Calculations with PBEsol, run in VASP 6.6.1, provide the surface energy, band gap, ionisation energy and mean nearest-neighbour distance of the 19 films that contain selenium below.

```
crystal            crystal structure    film  surface energy (J/m²)  band gap (eV)  ionisation energy (eV)  mean nearest-neighbour distance (Å)
KSeCN(010)                      Pbcm  16.7 Å                    0.2            3.6                    5.56                                 1.76
ZnCdSeS(11-20)                  P3m1   4.0 Å                    0.3            2.6                    6.11                                 2.33
AlAgSe2(110)                   I-42d   6.3 Å                    0.4            1.3                    5.84                                 2.41
Mg3Se2S(100)                   I-4m2   4.1 Å                    0.5            3.1                    6.16                                 2.43
MgZnSe2(11-20)                  P3m1   6.1 Å                    0.4            2.5                    5.97                                 2.43
Mg3Hg2SeS4(11-20)                R3m   8.2 Å                    0.4            1.6                    5.77                                 2.44
Ag2Se(100)                      Cmcm   4.6 Å                    0.4            1.8                    5.53                                 2.48
Cd2SeS(11-20)                   P3m1   8.4 Å                    0.3            1.7                    5.98                                 2.51
ZrHfSe4(100)                   I-4m2   5.3 Å                    0.3            0.8                    5.84                                 2.52
CdSe(10-10)                 wurtzite   3.7 Å                    0.3            1.7                    5.61                                 2.57
MgCd2Se3(100)                  I-4m2   6.4 Å                    0.4            1.8                    5.73                                 2.57
Mg6Te5Se(10-10)                P-3m1   3.6 Å                    0.5            0.4                    4.52                                 2.66
ZnCd4Te4Se(11-20)                R3m   8.9 Å                    0.3            1.4                    5.35                                 2.67
BiSbSe3(100)                    Pnma  11.6 Å                    0.1            0.9                    5.23                                 2.71
Pb4TeSeS2(100)                  C2/m  14.1 Å                    0.5            1.1                    5.35                                 2.82
Pb5TeSe4(100)                   C2/m   6.3 Å                    0.5            0.5                    4.61                                 2.85
SnPbTeSe(100)                 P4/nmm   4.4 Å                    0.3            1.0                    4.61                                 2.88
Pb3TeSe2(001)                   Immm  13.2 Å                    0.4            0.7                    4.63                                 2.93
Pb5Te4Se(11-20)                 R-3m   9.0 Å                    0.3            0.8                    4.76                                 2.99
```

As a rule, the band gap is smaller where the mean nearest-neighbour distance is larger, with some exceptions. One exception involves MgCd2Se3(100) and AlAgSe2(110). The mean nearest-neighbour distance of MgCd2Se3(100) (2.57 Å) exceeds that of AlAgSe2(110) (2.41 Å), while its band gap (1.8 eV) is larger than that of AlAgSe2(110) (1.3 eV). Compare AlAgSe2(110) and Mg3Se2S(100). Their mean nearest-neighbour distances almost agree, 2.41 Å against 2.43 Å, but their band gaps differ clearly, 1.3 eV against 3.1 eV.